### Computed formation energy, minimum direct gap and volume per atom for crystals that contain barium

The table covers 6 crystals that contain barium. Their formation energy, minimum direct gap and volume per atom were obtained from calculations with PBEsol in VASP 6.6.1. The mean atomic mass follows directly from the composition and is not a calculated quantity.

```
crystal      structure  formation energy (eV/atom)  minimum direct gap (eV)  mean atomic mass (u)  volume per atom (Å³)
Ba3SrZr2O8        Amm2                     -3.2166                     3.13                 57.86                  16.3
Cs2Ba2BrCl5       Cmmm                     -2.2568                     4.46                 79.76                  43.2
Ba4P2ClF          C2/m                     -1.8066                     0.99                 83.21                  31.6
Ba2InSbSe5      Cmc2_1                     -1.1946                     1.18                100.68                  29.2
BaLi4N2       I4_1/amd                     -0.4577                     1.05                 27.59                  14.7
BaTlSiH           P3m1                     -0.2477                     0.18                 92.70                  23.2
```

Across the table, the minimum direct gap largely falls as the formation energy rises. The trend does not hold for Cs2Ba2BrCl5 compared with Ba3SrZr2O8. With a formation energy of -2.2568 eV/atom against -3.2166 eV/atom, Cs2Ba2BrCl5 still has the larger minimum direct gap, 4.46 eV against 3.13 eV. Cs2Ba2BrCl5 marks the upper end of the minimum direct gap range with 4.46 eV, and BaTlSiH the lower end with 0.18 eV.